# Computed work function and density of states near the Fermi level of films that contain lithium

Using r2SCAN in VASP, we computed the work function and density of states near the Fermi level of 9 films that contain lithium. The table summarizes these results. The crystal structures were relaxed beforehand with PBEsol.

\begin{tabular}{lrrrr}
\hline
crystal & crystal structure & film & work function (eV) & DOS within 0.2 eV of the Fermi level (states/eV per atom) \\
\hline
LiAl2Rh(110) & Heusler & 12.7 Å & 4.31 & 0.37 \\
LiAuSn2(10-10) & P-3m1 & 3.8 Å & 4.31 & 0.45 \\
Li5Cd2Pd7(11-20) & – & 10 Å, Cd at the surface & 4.26 & 0.34 \\
Li2Mg(0001) & – & 15 Å, Mg at the surface & 3.98 & 0.49 \\
Li5In4(11-20) & P-3m1 & 9.4 Å & 3.94 & 0.31 \\
LiBi(110) & P4/mmm & 14.1 Å & 3.87 & 0.41 \\
Li2Sn5(100) & P4/mbm & 15.2 Å & 3.76 & 0.31 \\
Li4RhH4(001) & I4/m & 4.1 Å & 3.00 & 0.24 \\
LiMgSb(110) & half-Heusler & 11.2 Å & 2.71 & 0.04 \\
\hline
\end{tabular}

The density of states near the Fermi level reaches its maximum of 0.49 states/eV per atom for Li2Mg(0001). Its minimum, 0.04 states/eV per atom, belongs to LiMgSb(110). A higher density of states near the Fermi level usually goes with a larger work function in this set. Li2Mg(0001) and LiAl2Rh(110) form an exception. Li2Mg(0001) leads in density of states near the Fermi level, with 0.49 states/eV per atom against 0.37 states/eV per atom. Its work function is smaller nonetheless, with 3.98 eV against 4.31 eV.